I used GPAW 26.7.0 with PBEsol to calculate the work function and density of states near the Fermi level for 8 films with (110) faces. The table gives the values I obtained. All structures were taken from an earlier relaxation with LDA.

| crystal | crystal structure | film | work function (eV) | DOS within 0.2 eV of the Fermi level (states/eV per atom) |
|---|---|---|---|---|
| MnFe2Si(110) | Heusler | 5.8 Å | 4.9 | 1.101 |
| TiRu(110) | CsCl type | 8.6 Å | 4.6 | 0.708 |
| CoNiSiSn(110) | P4mm | 9.1 Å | 4.6 | 0.693 |
| InIrBi(110) | half-Heusler | 11.4 Å | 4.4 | 0.551 |
| HfC(110) | rock salt | 8.1 Å | 3.7 | 0.420 |
| HgPd(110) | P4/mmm | 12.7 Å | 4.6 | 0.287 |
| Cu(110) | fcc | 8.7 Å | 4.5 | 0.280 |
| LiInO(110) | P4/mmm | 10.4 Å | 4.0 | 0.144 |

Crystals with a higher density of states near the Fermi level mostly have a larger work function as well, though this is a tendency and not a strict rule. An example that breaks the pattern is InIrBi(110) compared with HgPd(110). Its density of states near the Fermi level (0.551 states/eV per atom) is higher than that of HgPd(110) (0.287 states/eV per atom), and still its work function (4.4 eV) is smaller than the 4.6 eV of HgPd(110). HfC(110) is another exception: its density of states near the Fermi level is higher than that of Cu(110) (0.420 states/eV per atom against 0.280 states/eV per atom), but its work function is smaller (3.7 eV against 4.5 eV). The density of states near the Fermi level ranges from 0.144 states/eV per atom for LiInO(110) to 1.101 states/eV per atom for MnFe2Si(110).